Volume per atom, density and formation energy of crystals that contain indium

This table gives calculated volume per atom, density and formation energy for 13 crystals that contain indium. All values come from PBE calculations that we run in the unnamed plane-wave code.

```
crystal	volume per atom (Å³)	density (g/cm³)	formation energy (eV/atom)
GaIn3O6 (R32)	12.4	6.8	-1.5545
Ga2In3N5 (R3m)	14.3	6.4	-0.0282
ScIn3C3 (P6_3/mmc)	15.8	6.4	0.5328
Y2Sc3In3N8 (Pmm2)	12.9	6.2	-0.9566
InB3Sb4 (R3m)	22.3	5.9	0.3806
Sc2InN3 (P-3m1)	12.0	5.7	-1.1221
In4AsPO10 (P1)	13.5	5.6	-1.5945
GaIn2AsP2 (P4mm)	21.8	5.5	0.0208
In3Sb2As (C222_1)	34.1	5.4	-0.1515
AlGa2InSb3As (Cm)	30.0	5.0	-0.1590
AlIn5SbAs3P2 (P1)	28.4	4.9	-0.2427
AlGaInAs3 (P3m1)	25.5	4.7	-0.3352
GaIn4P5 (I-4m2)	25.3	4.5	-0.2637
```

The largest volume per atom we find is that of In3Sb2As, 34.1 Å³, and the smallest volume per atom is that of Sc2InN3, 12.0 Å³. As a rule, the table shows a smaller volume per atom for crystals whose density is higher.

In3Sb2As does not follow this trend. Its density is higher than that of GaIn4P5 (5.4 g/cm³ against 4.5 g/cm³), but its volume per atom is larger (34.1 Å³ against 25.3 Å³). Why is In3Sb2As denser than GaIn4P5 when its volume per atom is larger? Its atoms weigh 110.5 u on average, while those of GaIn4P5 weigh 68.4 u. With density given by mean atomic mass over volume per atom, the heavier atoms outweigh the larger volume. Averaged over the 4 crystals that contain antimony, the volume per atom is 28.7 Å³. For the remaining crystals, the mean is 17.1 Å³.